Density and mean nearest-neighbour distance of crystals of space group P-3m1

We report here the density and mean nearest-neighbour distance of 9 crystals of space group P-3m1, each calculated with CHGNet 0.3.0 in the chgnet package.

```
crystal      density (g/cm³)  mean nearest-neighbour distance (Å)
CsScMo2O8                3.2                                1.949
Al2InN3                  5.8                                2.119
Nb2WC3                  10.1                                2.218
Mn3Ga2Co6Sn              8.7                                2.447
SiSn                     4.4                                2.560
Cd3Se2S                  6.3                                2.825
Pb6SeS5                  7.4                                3.014
Cs2BaZrS4                4.1                                3.015
Pb3Te2Se                 7.9                                3.192
```

Among the crystals listed, the highest density is found for Nb2WC3, at 10.1 g/cm³, while CsScMo2O8 has the lowest, at 3.2 g/cm³. Comparing the mean nearest-neighbour distance with the density across the table reveals no clear trend. Similar mean nearest-neighbour distances do not guarantee similar densities: Pb6SeS5 and Cs2BaZrS4 have mean nearest-neighbour distances of 3.014 Å and 3.015 Å but densities of 7.4 g/cm³ and 4.1 g/cm³.